The 10 crystals that contain oxygen in the table below were treated with PBEsol in GPAW 26.7.0, and their calculated net spin moments per atom are listed. Unlike the other columns, the mean atomic mass is obtained from the formula rather than from the calculations.

```
crystal    structure  mean atomic mass (u)  net moment per atom (μB)
CeH3C3O6         R3m                    21                     0.077
CaMnC2O6         R-3                    22                     0.500
FePO4         P3_121                    25                     0.833
V2CuO6          C2/m                    29                     0.111
ZrTiV2O8        C222                    31                     0.163
Cr3MoO8         P2/m                    32                     0.591
YTiO3           R-3c                    37                     0.186
MnZnO2            Cm                    38                     0.000
Ca2MnPbO6       I4/m                    44                     0.300
TiTa2VO8        P2/m                    49                     0.215
```

Values of the net spin moment per atom range from 0.000 μB for MnZnO2 to 0.833 μB for FePO4. For the crystals in the table, the mean atomic mass and the net spin moment per atom appear to be unrelated.